Using PET-OMAD-S as implemented in UPET 0.3.1, the elastic constant C33, density and mean nearest-neighbour distance of 10 crystals of space group R3m were calculated. The results are shown below.

```
crystal      C33 (GPa)  density (g/cm³)  mean nearest-neighbour distance (Å)
Li4Au2GePb         108              9.0                               2.6430
MgHg4S5             88              6.6                               2.5124
Ga2In3Sb4N         103              5.9                               2.5123
Zn4HgTe2Se3        102              6.2                               2.5102
Ga5In2As7          119              5.4                               2.4752
Ge4SeS7            122              4.3                               2.4177
Ga4InAs2P3         138              4.8                               2.3895
GaInAsN            167              6.1                               2.2382
Zr2Nb2VN5          371              7.7                               2.1725
B5Sb2P3            304              4.6                               2.0020
```

As a rule, though with some exceptions, the crystals with the higher elastic constants C33 have the smaller mean nearest-neighbour distances. Li4Au2GePb goes against this trend. Its elastic constant C33 is higher than that of Zn4HgTe2Se3, 108 GPa against 102 GPa. Yet its mean nearest-neighbour distance is larger, 2.6430 Å against 2.5102 Å. Of all entries, MgHg4S5 has the lowest elastic constant C33 at 88 GPa, and Zr2Nb2VN5 the highest at 371 GPa.